I calculated the density and lattice parameter a of 11 crystals with the Heusler structure with HISS in the unnamed plane-wave code, and the table below lists the results. I did not calculate the mean atomic mass. It comes from the chemical formula alone.

| crystal | mean atomic mass (u) | density (g/cm³) | a (Å) |
|---|---|---|---|
| MnAlCu2 | 52.25 | 6.33 | 6.0317 |
| VAlNi2 | 48.83 | 6.93 | 5.7196 |
| ZrAlNi2 | 58.90 | 7.01 | 6.0657 |
| LiCo2Ge | 49.36 | 7.97 | 5.4799 |
| FeCo2Ge | 61.59 | 8.84 | 5.6999 |
| Al2CuIr | 77.43 | 9.71 | 5.9624 |
| Al2CoIr | 76.28 | 10.38 | 5.8007 |
| TaAlNi2 | 81.33 | 10.45 | 5.9129 |
| Al2PtIr | 110.32 | 13.33 | 6.0353 |
| TaNbW2 | 160.38 | 16.05 | 6.4278 |
| TaW2Mo | 161.15 | 16.66 | 6.3583 |

In this set the lattice parameter a is smallest for LiCo2Ge (5.4799 Å) and largest for TaNbW2 (6.4278 Å). I see the mean atomic mass and the lattice parameter a rising together in most cases: a crystal with a higher mean atomic mass usually has a larger lattice parameter a.

An exception I find is TaAlNi2, whose mean atomic mass (81.33 u) is higher than that of ZrAlNi2 (58.90 u) while its lattice parameter a (5.9129 Å) is smaller than that of ZrAlNi2 (6.0657 Å). A further exception appears when I compare Al2CoIr with MnAlCu2. Al2CoIr has the higher mean atomic mass of the two, 76.28 u against 52.25 u, yet the lattice parameter a of Al2CoIr is smaller, with 5.8007 Å against 6.0317 Å for MnAlCu2.